Below are 14 crystals that contain oxygen with their volume per atom and band gap. All values were calculated in the unnamed code at the r2SCAN+D3(BJ)-ATM level.

<table>
<tr><th>crystal</th><th>structure</th><th>volume per atom (Å³)</th><th>band gap (eV)</th></tr>
<tr><td>Bi2O3</td><td>Fdd2</td><td>17.15</td><td>2.3</td></tr>
<tr><td>SrTiO3</td><td>R-3</td><td>13.12</td><td>4.1</td></tr>
<tr><td>NbWO4</td><td>P-6m2</td><td>11.91</td><td>0.0</td></tr>
<tr><td>H16C11O2</td><td>P-1</td><td>8.08</td><td>3.1</td></tr>
<tr><td>Te3O4</td><td>Pmmm</td><td>21.58</td><td>0.0</td></tr>
<tr><td>KClO3</td><td>R3m</td><td>15.76</td><td>5.5</td></tr>
<tr><td>TaO2</td><td>P6_3/mmc</td><td>12.45</td><td>0.0</td></tr>
<tr><td>Ag2O</td><td>Pn-3m</td><td>17.74</td><td>0.3</td></tr>
<tr><td>Cu2O</td><td>Pn-3m</td><td>12.63</td><td>0.8</td></tr>
<tr><td>Sn2CO6</td><td>C222</td><td>16.26</td><td>2.4</td></tr>
<tr><td>Ga3InO6</td><td>R-3</td><td>10.33</td><td>2.9</td></tr>
<tr><td>Sn2Sb2O7</td><td>Fd-3m</td><td>13.16</td><td>2.4</td></tr>
<tr><td>BaZrAl2O6</td><td>R32</td><td>10.77</td><td>3.5</td></tr>
<tr><td>CdMoTeO6</td><td>P-42_1m</td><td>13.96</td><td>3.5</td></tr>
</table>

The volume per atom does not follow the band gap in any obvious way across these crystals.